Sheets that contain gallium, with calculated minimum direct gap, electron affinity and ionisation energy

Listed below are 9 sheets that contain gallium together with their minimum direct gap, electron affinity and ionisation energy. The values come from PBE0@PBE calculations performed in GPAW 26.7.0. The crystal structures used here had previously been relaxed with PBE+D3(BJ).

```
crystal            form  minimum direct gap (eV)  electron affinity (eV)  ionisation energy (eV)
GaTe           2 layers                      2.5                     3.1                    5.54
Ga4TeSe2S      2 layers                      2.8                     3.3                    6.00
Ga3TeSe2   single layer                      3.3                     3.2                    6.40
Ga5In3Se8  single layer                      3.2                     3.4                    6.62
GaSe       single layer                      3.6                     3.1                    6.67
Ga2SeS     single layer                      3.9                     3.1                    6.88
GaTeCl         2 layers                      3.8                     3.7                    7.33
GaSBr          2 layers                      3.1                     4.4                    7.35
AlGaCl6    single layer                      6.1                     3.2                    9.28
```

In general, the minimum direct gap rises with the ionisation energy, though not in every case. The trend does not hold for GaSBr and GaSe. Although the ionisation energy of GaSBr is higher (7.35 eV compared with 6.67 eV), its minimum direct gap of 3.1 eV is smaller than the 3.6 eV of GaSe. Of the crystals in the table, 4 contain tellurium. Their mean ionisation energy is 6.32 eV, while that of the rest is 7.36 eV. Among the crystals listed, AlGaCl6 has the highest ionisation energy, at 9.28 eV, while GaTe has the lowest, at 5.54 eV.